Computed mean nearest-neighbour distance and surface energy of films with (11-20) faces that contain sulfur

Below are 10 films with (11-20) faces that contain sulfur. For each one, the table shows the mean nearest-neighbour distance and surface energy that come out of our PBE calculations in GPAW.

\begin{tabular}{lrrrr}
\hline
crystal & crystal structure & film & mean nearest-neighbour distance (Å) & surface energy (J/m²) \\
\hline
Al2CS(11-20) & R-3m & 9.6 Å & 2.125 & 1.441 \\
LiNbS2(11-20) & P6\_3/mmc & 5.1 Å & 2.415 & 1.301 \\
NaYS2(11-20) & R-3m & 4.0 Å & 2.612 & 0.632 \\
KYS2(11-20) & R-3m & 8.1 Å & 2.764 & 0.625 \\
MgCdS2(11-20) & P3m1 & 8.2 Å & 2.436 & 0.414 \\
LiAlS2(11-20) & R3m & 7.6 Å & 2.231 & 0.309 \\
Cd2SeS(11-20) & R-3m & 4.0 Å & 2.531 & 0.305 \\
InCuSeS(11-20) & R3m & 6.0 Å & 2.365 & 0.301 \\
Be2Cd2TeS3(11-20) & P3m1 & 5.9 Å & 2.271 & -0.014 \\
K2Ge2CS(11-20) & P3m1 & 5.2 Å & 2.392 & -0.148 \\
\hline
\end{tabular}

If we scan the surface energy column, Al2CS(11-20) comes out on top and K2Ge2CS(11-20) ends up at the bottom. We find no clear link between mean nearest-neighbour distance and surface energy across this table. With 2.415 Å for LiNbS2(11-20) and 2.436 Å for MgCdS2(11-20), the mean nearest-neighbour distance barely differs, yet we get 1.301 J/m² and 0.414 J/m² for the surface energy.